Crystals with the rock-salt structure: calculated mean nearest-neighbour distance, band gap and density

The table below gives mean nearest-neighbour distance, band gap and density for 17 crystals with the rock-salt structure. All values were obtained from PBE+D3 calculations carried out in CP2K.

```
crystal  mean nearest-neighbour distance (Å)  band gap (eV)  density (g/cm³)
KCl                                     3.19          5.011            1.901
CaS                                     2.84          2.571            2.611
KBr                                     3.36          4.248            2.613
MgS                                     2.60          2.770            2.670
CaO                                     2.40          3.634            3.369
SiC                                     2.02          0.000            4.055
CsF                                     3.06          5.242            4.398
BaSe                                    3.33          2.103            4.867
BaTe                                    3.50          1.466            5.112
BaO                                     2.78          2.027            5.911
LaAs                                    3.08          0.000            6.094
LaSe                                    3.03          0.000            6.472
AgF                                     2.50          0.000            6.718
AgI                                     3.06          0.598            6.822
LaN                                     2.65          0.000            6.859
InN                                     2.35          0.000            8.223
LuS                                     2.67          0.000            9.054
```

A larger band gap is mostly accompanied by a lower density in this set, though not in every case. CsF runs against this trend. Its band gap is larger than that of CaS (5.242 eV against 2.571 eV), yet its density is higher (4.398 g/cm³ against 2.611 g/cm³). The 3 crystals that contain lanthanum have a mean band gap of 0.000 eV, the others one of 2.119 eV. Calculations with PBE+D3 usually underestimate band gaps relative to measurement.